For this exercise I calculated the density and formation energy of 16 crystals of space group P3m1 with PBE, running CP2K 2026.2, and collected the results in the table below.

| crystal | density (g/cm³) | formation energy (eV/atom) |
|---|---|---|
| Si3Sn4C | 4.7 | 0.481 |
| TaGaC2 | 8.3 | 0.278 |
| CdGeSbN | 5.7 | 0.276 |
| Si4GePb | 4.5 | 0.225 |
| B2AsN | 4.6 | 0.190 |
| Si5Ge4Sn3 | 4.3 | 0.140 |
| AlInSbN | 5.1 | 0.025 |
| TiAlMo | 5.8 | −0.009 |
| Ga2InBAs4 | 5.1 | −0.013 |
| AlTlAsP | 5.4 | −0.136 |
| Ga3Sb2As | 5.2 | −0.212 |
| AlGaIn2As4 | 4.9 | −0.297 |
| ScGaInN3 | 6.5 | −0.522 |
| Zn5CdS6 | 4.1 | −0.803 |
| Ti3Mo3C2N4 | 6.9 | −0.807 |
| CaCdH2Cl2O2 | 3.3 | −1.637 |

The highest density in the table belongs to TaGaC2 (8.3 g/cm³), the lowest to CaCdH2Cl2O2 (3.3 g/cm³). Formation energy does not follow density here in any way I can make out. The 3 crystals that contain carbon have a mean density of 6.6 g/cm³. For the others the mean is 5.0 g/cm³.